The table lists the minimum direct gaps of 9 crystals of three elements, calculated with PBE in Quantum ESPRESSO 7.5. The crystal structures had been relaxed beforehand with r2SCAN+D3(BJ). The mean atomic mass is not a calculated result but follows directly from the chemical formula.

```
crystal          mean atomic mass (u)  minimum direct gap (eV)
Bi2TeSe2 (R-3m)                140.70                      0.7
WSeS (P6_3mc)                   98.29                      1.6
GePbP2 (P3m1)                   85.44                      0.3
ZrHf2S6 (P-3m1)                 71.17                      1.6
BiSCl (Pnma)                    92.16                      1.9
Bi5Sb3Se12 (Pm)                117.89                      0.9
ZrSn2S6 (P-3m1)                 57.89                      1.6
ZrTi2S6 (P-3m1)                 42.15                      0.4
MoSeS (P-3m1)                   68.99                      0.9
```

Comparing mean atomic mass with minimum direct gap across the table reveals no clear trend.